The mean nearest-neighbour distance and formation energy below were calculated for 18 crystals of space group P3m1 with MS2, using GPAW 26.7.0. The mean atomic mass is not a calculated result but follows from the formula.

```
crystal     mean atomic mass (u)  mean nearest-neighbour distance (Å)  formation energy (eV/atom)
Pb3TeSeS                  143.37                                 3.05                     -0.4573
Sn3TeSeS                   99.13                                 2.93                     -0.3421
GaAlSb2                    85.06                                 2.65                     -0.1777
In3As2P                    87.55                                 2.59                     -0.2343
Al2InSb2As                 81.20                                 2.59                     -0.2535
CuPt                      129.31                                 2.58                     -0.0967
Si6GeSn5                   69.56                                 2.48                      0.1667
AlGaSbP                    62.36                                 2.45                     -0.2548
Al2InAsP2                  50.94                                 2.43                     -0.5230
Ga3As2P                    65.00                                 2.42                     -0.3567
Si5Sn                      43.19                                 2.38                      0.1217
Al3AsP2                    36.30                                 2.38                     -0.7055
MgBeSe2                    47.81                                 2.32                     -1.0355
YScN2                      40.47                                 2.21                     -1.7439
ScInN2                     46.95                                 2.12                     -0.8373
InCuNF                     52.84                                 2.01                     -0.3458
AlCuNF                     30.88                                 1.84                     -1.2100
InBN2                      38.41                                 1.70                      0.1628
```

Where the mean atomic mass is higher, the mean nearest-neighbour distance is usually larger too. InCuNF and Al3AsP2 are an exception. With 52.84 u against 36.30 u, InCuNF has the higher mean atomic mass, yet its mean nearest-neighbour distance of 2.01 Å is smaller than the 2.38 Å of Al3AsP2. Pb3TeSeS has the largest mean nearest-neighbour distance in the table, 3.05 Å, and InBN2 the smallest mean nearest-neighbour distance, 1.70 Å.